We calculated the formation energy, density and mean nearest-neighbour distance of 12 crystals that contain platinum with SevenNet-l3i5. The calculations used SevenNet. The table gives the results. The mean atomic mass follows directly from the composition. It is not computed.

| crystal | structure | formation energy (eV/atom) | mean atomic mass (u) | density (g/cm³) | mean nearest-neighbour distance (Å) |
|---|---|---|---|---|---|
| Sr4PtO6 | R-3c | -2.2449 | 58.3 | 6.317 | 2.27 |
| CoNi2PtSi4 | Pm | -0.5710 | 60.5 | 7.845 | 2.30 |
| Ni2PtRuSi4 | Pm | -0.5812 | 65.7 | 8.087 | 2.35 |
| NiPtSiGe | P2_1/m | -0.5130 | 88.6 | 10.108 | 2.37 |
| NiPt4Si5 | P3m1 | -0.5456 | 97.9 | 10.257 | 2.41 |
| VPtSi | half-Heusler | -0.4631 | 91.4 | 9.224 | 2.52 |
| Al4CoNi2Pt | I4/mmm | -0.7153 | 59.9 | 7.818 | 2.55 |
| Fe3Pt2 | P4/mmm | -0.2247 | 111.5 | 13.710 | 2.61 |
| PtRu2 | C2/m | -0.0038 | 132.4 | 15.209 | 2.65 |
| Ti2CuPt | P4/mmm | -0.5025 | 88.6 | 9.664 | 2.69 |
| CdPt3 | Cu3Au type | -0.1970 | 174.4 | 17.465 | 2.86 |
| DyPtBi | half-Heusler | -1.0437 | 188.9 | 12.279 | 2.92 |

For mean nearest-neighbour distance, DyPtBi stands at the top with 2.92 Å. Sr4PtO6 stands at the bottom with 2.27 Å. A trend links the two properties. When the mean atomic mass is higher, the mean nearest-neighbour distance is usually larger as well. NiPtSiGe and Al4CoNi2Pt go against this trend. The mean atomic mass of NiPtSiGe is higher (88.6 u against 59.9 u). Yet its mean nearest-neighbour distance is smaller: 2.37 Å against 2.55 Å.